# Table of shear modulus, bulk modulus and volume per atom for crystals that contain gallium

I ran PBE calculations in the unnamed code for 7 crystals that contain gallium, and the table collects their shear modulus, bulk modulus and volume per atom.

```
crystal,shear modulus (GPa),bulk modulus (GPa),volume per atom (Å³)
GaInN2 (P-4m2),71.7,143.4,13.8
GaInBiP (R3m),23.4,45.0,29.7
AlGaSbAs (I2_12_12_1),33.9,54.7,26.7
Y2GaN3 (P3m1),34.5,115.0,16.2
Ga2Te3 (Cc),14.5,20.4,33.2
AlGa3O6 (Cm),77.0,163.6,10.7
GaFe3C (Pm-3m),95.5,219.6,10.6
```

Of all entries, GaFe3C has the highest shear modulus, at 95.5 GPa, and Ga2Te3 has the lowest, at 14.5 GPa. In this table, shear modulus follows bulk modulus in order without a single exception.